Calculated mean nearest-neighbour distance, formation energy and lattice parameter c of crystals of the WC type

The mean nearest-neighbour distance, formation energy and lattice parameter c shown here for 12 crystals of the WC type were not measured but calculated, with SevenNet-0 as implemented in SevenNet. Unlike the other columns, the mean atomic mass was derived from the formula of each crystal rather than calculated.

```
crystal	mean nearest-neighbour distance (Å)	formation energy (eV/atom)	mean atomic mass (u)	c (Å)
HfN	2.297	-1.49	96.2	2.88
CoCu	2.499	0.14	61.2	4.23
NiCu	2.503	0.02	61.1	4.13
CoW	2.607	0.08	121.4	4.16
NiPt	2.622	-0.03	126.9	4.20
NiPd	2.623	0.07	82.6	4.21
InNi	2.651	0.04	86.8	3.90
CuIr	2.654	0.10	127.9	4.29
FePt	2.660	-0.10	125.5	4.25
CuPt	2.683	-0.17	129.3	4.33
NbRu	2.767	-0.05	97.0	4.38
PbBi	3.517	0.03	208.1	5.94
```

The largest lattice parameter c in the table was found for PbBi (5.94 Å), the smallest for HfN (2.88 Å). Crystals with a larger lattice parameter c generally also had a larger mean nearest-neighbour distance. A comparison of CoCu and InNi gave a contrary result: CoCu had a larger lattice parameter c (4.23 Å, against 3.90 Å for InNi), but its mean nearest-neighbour distance was smaller (2.499 Å, against 2.651 Å).